Mean nearest-neighbour distance and density of crystals that contain germanium

This table gives mean nearest-neighbour distance and density for 12 crystals that contain germanium. They were computed in the chgnet package at the CHGNet 0.3.0 level.

| crystal | structure | mean nearest-neighbour distance (Å) | density (g/cm³) |
|---|---|---|---|
| HfGeO4 | I4_1/a | 1.848 | 8.2 |
| CuAgHgGeSe4 | Ama2 | 2.464 | 6.1 |
| Ge3Sn4C | P-43m | 2.389 | 5.7 |
| ZrGeO4 | Pmn2_1 | 1.978 | 5.5 |
| TiSiGe | Fdd2 | 2.598 | 5.4 |
| NbGe | zinc blende | 2.548 | 5.4 |
| Mg2Co3GeO6 | P3m1 | 2.147 | 5.3 |
| Si6Ge9Sn | P3m1 | 2.445 | 4.2 |
| Mg2ZnGe3S6 | P2/m | 2.646 | 3.8 |
| SiGe | R-3m | 2.413 | 3.8 |
| GeO2 | C2 | 1.763 | 2.9 |
| Si7Ge | R3 | 2.301 | 2.9 |

Here the density shows no consistent relation to the mean nearest-neighbour distance.